This table covers 15 sheets that contain tellurium. Its columns give the minimum direct gap, electron affinity and ionisation energy, computed with LDA using Quantum ESPRESSO.

```
crystal            form  minimum direct gap (eV)  electron affinity (eV)  ionisation energy (eV)
GeTe       single layer                    0.794                     3.6                    4.26
SnTe       single layer                    0.493                     3.6                    4.10
WTe2       single layer                    1.210                     3.7                    4.91
Pb2TeSe    single layer                    0.741                     3.9                    4.51
Ge2TeSe    single layer                    0.495                     4.0                    4.31
MoTe2          2 layers                    1.152                     4.1                    4.94
GaGeTe     single layer                    1.067                     4.2                    5.19
Al4Te2SeS  single layer                    1.591                     4.2                    5.80
PtTe2      single layer                    1.084                     4.3                    4.94
In4Te2SeS  single layer                    1.442                     4.4                    5.83
Sb2Te3         2 layers                    0.376                     4.6                    4.92
Bi2Te3         2 layers                    0.526                     4.7                    5.19
Sc2Te3     single layer                    0.878                     5.0                    5.28
Y2TeSe2    single layer                    1.456                     5.1                    5.94
MoTeS          2 layers                    1.360                     5.3                    6.05
```

Now split the table. 3 crystals contain germanium. Their mean electron affinity is 3.9 eV. The others average 4.4 eV. Put the electron affinity next to the ionisation energy. Where the electron affinity is larger, the ionisation energy is mostly higher as well. Not every pair follows this. For Sb2Te3, the electron affinity is 4.6 eV, above the 4.2 eV of GaGeTe. But the ionisation energy of Sb2Te3 is 4.92 eV, which is lower than the 5.19 eV of GaGeTe. Here is another exception. Bi2Te3 has the larger electron affinity, 4.7 eV against 4.2 eV for Al4Te2SeS. Still, its ionisation energy is lower: 5.19 eV against 5.80 eV.